The following table lists 9 crystals of space group P3m1 together with their lattice parameter a, effective hole mass and Poisson's ratio, values that were obtained from rev-vdW-DF2 calculations carried out in CP2K.

```
crystal     a (Å)  hole mass (mₑ)  Poisson's ratio
AlGaIn2Te4  4.240           0.161           0.2403
Hf2Se3S     3.706           0.257           0.2232
K2Sn2SbP    4.282           0.266           0.2416
K2Pb2SbP    4.446           0.269           0.2547
HfSeS       3.680           0.300           0.2187
Ag2PbSbI    4.656           0.334           0.4145
Ag2PbPI     4.400           0.363           0.3273
SnSeS       3.833           0.569           0.2609
PtSnS4      3.650           1.020           0.2519
```

In most cases, a crystal whose lattice parameter a is larger than that of another also has the higher Poisson's ratio of the two, though some pairs depart from this pattern. The comparison between AlGaIn2Te4 and PtSnS4 does not fit this picture. The lattice parameter a of AlGaIn2Te4 is 4.240 Å, larger than the 3.650 Å of PtSnS4, but the Poisson's ratio of AlGaIn2Te4 is lower, at 0.2403 compared with 0.2519.

Another case runs against the trend. Although the lattice parameter a of K2Sn2SbP is larger than that of SnSeS (4.282 Å versus 3.833 Å), the Poisson's ratio of K2Sn2SbP is lower, at 0.2416 compared with 0.2609. For the 3 crystals that contain lead, the Poisson's ratio averages 0.3322, whereas for the remaining crystals it averages 0.2394. The highest Poisson's ratio in the table is found for Ag2PbSbI, namely 0.4145, and the lowest for HfSeS, namely 0.2187.